Computed surface energy and mean nearest-neighbour distance for films with (11-20) faces

For 12 films with (11-20) faces, we calculated the surface energy and mean nearest-neighbour distance with MACE-MPA-0, using MACE. The results are collected in the table below.

| crystal | crystal structure | film | surface energy (J/m²) | mean nearest-neighbour distance (Å) |
|---|---|---|---|---|
| RbPb2AsBr2(11-20) | P-6m2 | 4.3 Å | 0.2 | 2.9992 |
| RbLuSe2(11-20) | R-3m | 4.2 Å | 0.4 | 2.8834 |
| Sn2Pb3Se4S(11-20) | R3m | 8.5 Å | 0.2 | 2.7940 |
| Pb2SeS(11-20) | R-3m | 8.6 Å | 0.2 | 2.7898 |
| InAlSb2(11-20) | R3m | 4.5 Å | 0.4 | 2.6991 |
| FePd(11-20) | WC type | 6.8 Å | 1.6 | 2.5437 |
| Si6SnPb(11-20) | R3m | 4.1 Å | 0.6 | 2.4405 |
| Al3NiCu(11-20) | P3m1 | 6.1 Å | 1.3 | 2.4330 |
| TaNbC(11-20) | P3m1 | 9.3 Å | 2.9 | 2.1378 |
| HfNbCN(11-20) | P-6m2 | 7.4 Å | 1.7 | 2.0957 |
| MgO(11-20) | P6_3/mmc | 8.7 Å | 1.1 | 2.0000 |
| Y2ScAlO6(11-20) | R-3 | 10.9 Å | 1.0 | 1.9909 |

Crystals with a larger mean nearest-neighbour distance tend to have a lower surface energy, although the trend is not strict. Compared with Y2ScAlO6(11-20), FePd(11-20) has a larger mean nearest-neighbour distance (2.5437 Å versus 1.9909 Å) but a surface energy that is higher (1.6 J/m² versus 1.0 J/m²), contrary to the general tendency. The same kind of deviation appears for RbLuSe2(11-20) relative to Pb2SeS(11-20), since RbLuSe2(11-20) combines a larger mean nearest-neighbour distance (2.8834 Å, compared with 2.7898 Å) with a higher surface energy (0.4 J/m², compared with 0.2 J/m²). Among these crystals, RbPb2AsBr2(11-20) has the largest mean nearest-neighbour distance, 2.9992 Å, and Y2ScAlO6(11-20) the smallest, 1.9909 Å.